For 8 crystals that contain cadmium, the table gives the minimum direct gaps. These are calculated values, obtained with PBE0@PBE in GPAW 26.7.0. All structures had already been relaxed with r2SCAN. The calculations here used those structures. Do not count the mean atomic mass among the results. You can work it out from the formula.

\begin{tabular}{lrrr}
\hline
crystal & structure & minimum direct gap (eV) & mean atomic mass (u) \\
\hline
CdMoSiO6 & P312 & 4.67 & 36.94 \\
Mg3Zn2CdSe6 & P3m1 & 2.90 & 65.83 \\
Mg2ZnCd3O6 & P2/m & 2.80 & 45.60 \\
Mg2Cd2Te3Se & Fmm2 & 2.75 & 91.90 \\
CdSnO2 & P2\_1/m & 2.35 & 65.78 \\
K4CdP2 & R-3m & 2.21 & 47.25 \\
ZnCd2Te2Se & Imm2 & 2.00 & 104.06 \\
Cd2TeSe & P3m1 & 1.54 & 107.85 \\
\hline
\end{tabular}

Now compare minimum direct gap and mean atomic mass. Crystals with a larger minimum direct gap mostly have a lower mean atomic mass. This is a tendency, not a strict rule. The trend does not hold for every pair. Compare Mg3Zn2CdSe6 with K4CdP2. The minimum direct gap of Mg3Zn2CdSe6 is 2.90 eV, that of K4CdP2 is 2.21 eV. But the mean atomic mass of Mg3Zn2CdSe6 is higher, at 65.83 u against 47.25 u.

Not all of these crystals may be possible to make. Calculations of this kind do not show it, and some exist only on paper.